**Calculated formation energy and volume per atom of crystals of space group Amm2**

Using PET-MAD-S 1.6 in UPET 0.3.1, we calculated the formation energy and volume per atom of 11 crystals of space group Amm2, and the results are collected in the table below. The mean atomic mass is given by the formula of each crystal, not by the calculations.

```json
[
  {"crystal": "Pb4Bi2PN", "mean atomic mass (u)": 161, "formation energy (eV/atom)": 0.265, "volume per atom (Å³)": 27.445},
  {"crystal": "ZnCd5BiAsP2", "mean atomic mass (u)": 97, "formation energy (eV/atom)": -0.034, "volume per atom (Å³)": 25.620},
  {"crystal": "Y2GaPb2As", "mean atomic mass (u)": 123, "formation energy (eV/atom)": -0.650, "volume per atom (Å³)": 25.511},
  {"crystal": "La3GaIn2Pt3", "mean atomic mass (u)": 145, "formation energy (eV/atom)": -1.109, "volume per atom (Å³)": 23.229},
  {"crystal": "ScZr5VTe2", "mean atomic mass (u)": 90, "formation energy (eV/atom)": -0.519, "volume per atom (Å³)": 21.686},
  {"crystal": "MgCd", "mean atomic mass (u)": 68, "formation energy (eV/atom)": -0.082, "volume per atom (Å³)": 20.926},
  {"crystal": "Hf3Ti3Si4", "mean atomic mass (u)": 79, "formation energy (eV/atom)": -0.799, "volume per atom (Å³)": 16.596},
  {"crystal": "ZrMoSi3Ge", "mean atomic mass (u)": 57, "formation energy (eV/atom)": -0.258, "volume per atom (Å³)": 15.094},
  {"crystal": "WMoSiGe3", "mean atomic mass (u)": 88, "formation energy (eV/atom)": -0.061, "volume per atom (Å³)": 14.574},
  {"crystal": "Sc3Al2GaN6", "mean atomic mass (u)": 29, "formation energy (eV/atom)": -1.560, "volume per atom (Å³)": 11.832},
  {"crystal": "Zr2HfTiNb2N6", "mean atomic mass (u)": 57, "formation energy (eV/atom)": -1.678, "volume per atom (Å³)": 11.248}
]
```

Pb4Bi2PN has the largest volume per atom in the table, 27.445 Å³, and Zr2HfTiNb2N6 the smallest volume per atom, 11.248 Å³. Where the mean atomic mass is higher, the volume per atom is usually larger as well. One pair that breaks the pattern is La3GaIn2Pt3 and ZnCd5BiAsP2. Although La3GaIn2Pt3 has a higher mean atomic mass (145 u, compared with 97 u for ZnCd5BiAsP2), its volume per atom is smaller (23.229 Å³, compared with 25.620 Å³). Those 3 crystals that contain silicon come out at 15.421 Å³ for the mean volume per atom, and the remaining crystals at 20.937 Å³.